Below are 7 crystals that contain sulfur. Their density, mean nearest-neighbour distance and Fermi velocity come from PW91 calculations run in SIESTA 5.4.2. Mean atomic masses are given for comparison. They follow from the formula and are not an output of the calculations.

\begin{tabular}{lrrrrr}
\hline
crystal & structure & density (g/cm³) & mean atomic mass (u) & mean nearest-neighbour distance (Å) & mean Fermi velocity (×10⁵ m/s) \\
\hline
TiS & WC type & 4.41 & 39.96 & 2.4896 & 2.334 \\
ZnNiS2 & C2/m & 4.69 & 47.05 & 2.2717 & 2.467 \\
In2SN & R-3m & 6.44 & 68.93 & 2.5432 & 9.180 \\
CrTlS2 & R3m & 5.97 & 80.12 & 2.5952 & 2.470 \\
HgSnS2 & P4/mmm & 7.01 & 95.86 & 2.8276 & 7.801 \\
LuS & rock salt & 8.80 & 103.52 & 2.6936 & 9.386 \\
InTlSeS & P4/mmm & 6.85 & 107.56 & 2.9518 & 6.887 \\
\hline
\end{tabular}

Sorting by Fermi velocity roughly sorts by density as well, in the same direction. One case against the tendency: In2SN has a Fermi velocity of 9.180 ×10⁵ m/s and HgSnS2 one of 7.801 ×10⁵ m/s, but the density of In2SN (6.44 g/cm³) is lower than that of HgSnS2 (7.01 g/cm³). No crystal here has a density above that of LuS, which is 8.80 g/cm³, and none has one below that of TiS, which is 4.41 g/cm³.